A table of transverse speed of sound, Poisson's ratio and minimum direct gap for crystals of space group P-3m1 that contain oxygen

For 13 crystals of space group P-3m1 that contain oxygen, we calculated the transverse speed of sound, Poisson's ratio and minimum direct gap using r2SCAN as implemented in the unnamed plane-wave code, and the results are collected here.

| crystal | transverse speed of sound (km/s) | Poisson's ratio | minimum direct gap (eV) |
|---|---|---|---|
| K3NaS2O8 | 2.932 | 0.25 | 6.466 |
| BaSr2MgGe2O8 | 3.432 | 0.25 | 4.724 |
| K3NaSe2O8 | 2.546 | 0.25 | 4.704 |
| K3NaTe2O8 | 2.087 | 0.29 | 3.302 |
| BaSrO2 | 2.572 | 0.30 | 3.240 |
| LuGa2InO6 | 3.346 | 0.31 | 2.500 |
| AlGaCu2O4 | 3.643 | 0.32 | 2.648 |
| LaScAl2O6 | 3.926 | 0.32 | 4.237 |
| ScAlCu2O4 | 3.537 | 0.34 | 2.454 |
| ScGaCu2O4 | 3.175 | 0.35 | 2.057 |
| AlInCu2O4 | 2.980 | 0.35 | 1.827 |
| GaInCu2O4 | 2.712 | 0.36 | 1.500 |
| ScInCu2O4 | 2.832 | 0.36 | 1.565 |

In this set, the minimum direct gap spans 1.500 eV (GaInCu2O4) to 6.466 eV (K3NaS2O8). As a general tendency, the minimum direct gap is smaller in crystals whose Poisson's ratio is higher. Compare LaScAl2O6 and BaSrO2: the Poisson's ratio is higher for LaScAl2O6 (0.32 against 0.30), while the minimum direct gap of LaScAl2O6 is larger (4.237 eV against 3.240 eV). The series K3NaS2O8 6.466 eV, K3NaSe2O8 4.704 eV, K3NaTe2O8 3.302 eV shows a minimum direct gap that decreases at every step down the group.